The table lists the minimum optical phonon frequency, bulk modulus and band gap of 8 crystals of space group Pmm2, calculated with PBE in VASP 6.6.1.

\begin{tabular}{lrrr}
\hline
crystal & min. optical phonon at Γ (cm⁻¹) & bulk modulus (GPa) & band gap (eV) \\
\hline
FeCoNi2 & 122.3 & 193 & 0.0 \\
Al2CuAg & 88.9 & 99 & 0.0 \\
SrTi2PbO6 & 74.5 & 58 & 2.2 \\
LiTi2BiO6 & 63.6 & 65 & 2.7 \\
InTlAsP & 39.8 & 47 & 0.0 \\
BaSrZr2O6 & 38.1 & 142 & 3.2 \\
Mg2Cd2TeSe3 & 35.6 & 42 & 1.0 \\
CdHg3Te3S & 15.7 & 37 & 0.0 \\
\hline
\end{tabular}

As a tendency, the minimum optical phonon frequency increases with the bulk modulus. The tendency does not hold for BaSrZr2O6 and SrTi2PbO6. Although BaSrZr2O6 has a higher bulk modulus, 142 GPa against 58 GPa, its minimum optical phonon frequency of 38.1 cm⁻¹ is lower than the 74.5 cm⁻¹ of SrTi2PbO6. The minimum optical phonon frequency ranges from 15.7 cm⁻¹ for CdHg3Te3S to 122.3 cm⁻¹ for FeCoNi2.

Measured band gaps are usually larger than those calculated with PBE.